Calculated Young's modulus, elastic constant C12 and elastic constant C33 for crystals of four elements

For 6 crystals of four elements I have put together the Young's modulus, elastic constant C12 and elastic constant C33 below. None of these numbers are measured. They come from PBEsol calculations run in the unnamed plane-wave code.

| crystal | structure | Young's modulus (GPa) | C12 (GPa) | C33 (GPa) |
|---|---|---|---|---|
| Mn6AlCuC2 | P4/mmm | 288.52 | 82.6 | 404.21 |
| Mg2ZnCdO4 | P-4m2 | 93.70 | 67.5 | 138.37 |
| ZrHf2TiN4 | I4/mmm | 423.69 | 116.6 | 610.53 |
| ZnCdHgTe3 | P3m1 | 42.71 | 32.6 | 75.56 |
| KLiMnCl6 | P312 | 18.23 | 12.2 | 18.91 |
| SrCdSnH2 | P3m1 | 68.92 | 36.7 | 46.81 |

The elastic constant C33 is highest for ZrHf2TiN4 (610.53 GPa) and lowest for KLiMnCl6 (18.91 GPa). There is a tendency for a higher elastic constant C33 to go with a higher Young's modulus. It is a tendency, not a strict rule. An example that does not fit is ZnCdHgTe3, whose elastic constant C33 of 75.56 GPa is higher than the 46.81 GPa of SrCdSnH2, while its Young's modulus, at 42.71 GPa, is lower than the 68.92 GPa of SrCdSnH2.